# Crystals of two elements: Fermi velocity and density of states near the Fermi level

For this report I calculated the Fermi velocity and density of states near the Fermi level of 16 crystals of two elements, using PBE in VASP 6.6.1, and the results are gathered in the table below. Prior to the calculations reported here, each structure was relaxed with LDA. The mean atomic mass is fixed by the formula, so it is not one of the calculated results.

| crystal | structure | mean Fermi velocity (×10⁵ m/s) | mean atomic mass (u) | DOS within 0.2 eV of the Fermi level (states/eV per atom) |
|---|---|---|---|---|
| MnFe3 | P4/mmm | 2.55 | 55.6 | 0.986 |
| NbN | zinc blende | 3.83 | 53.5 | 0.655 |
| BaSi2 | P6/mmm | 5.70 | 64.5 | 0.549 |
| AlW3 | Fm-3m | 4.87 | 144.6 | 0.800 |
| Al3Co | Cu3Au type | 5.57 | 35.0 | 0.356 |
| W3Mo | Fm-3m | 5.31 | 161.9 | 0.501 |
| ZnPt3 | Cu3Au type | 4.62 | 162.7 | 0.818 |
| MoP | NiAs type | 6.12 | 63.5 | 0.417 |
| Mo2N | R-3m | 4.17 | 68.6 | 0.557 |
| TiCu | P4/mmm | 4.22 | 55.7 | 1.051 |
| MnFe3 | P-6m2 | 3.28 | 55.6 | 1.171 |
| CoGe | NiAs type | 5.24 | 65.8 | 0.531 |
| HfN | rock salt | 11.09 | 96.2 | 0.295 |
| AlRu | CsCl type | 5.71 | 64.0 | 0.767 |
| NiPd | R-3m | 3.03 | 82.6 | 1.495 |
| MnS | rock salt | 5.89 | 43.5 | 0.698 |

Crystals whose density of states near the Fermi level is higher mostly turn out to have a lower Fermi velocity. AlRu and CoGe are a case where the tendency fails, since AlRu has the higher density of states near the Fermi level (0.767 states/eV per atom compared with 0.531 states/eV per atom) but a Fermi velocity that is higher (5.71 ×10⁵ m/s compared with 5.24 ×10⁵ m/s). Another case that does not fit is MnS against W3Mo. Although MnS has the higher density of states near the Fermi level, at 0.698 states/eV per atom rather than 0.501 states/eV per atom, its Fermi velocity of 5.89 ×10⁵ m/s is higher than the 5.31 ×10⁵ m/s calculated for W3Mo. Taking the 3 crystals that contain molybdenum on their own gives a mean density of states near the Fermi level of 0.492 states/eV per atom, while the rest of the table averages 0.782 states/eV per atom. The density of states near the Fermi level is highest for NiPd, at 1.495 states/eV per atom, and lowest for HfN, at 0.295 states/eV per atom.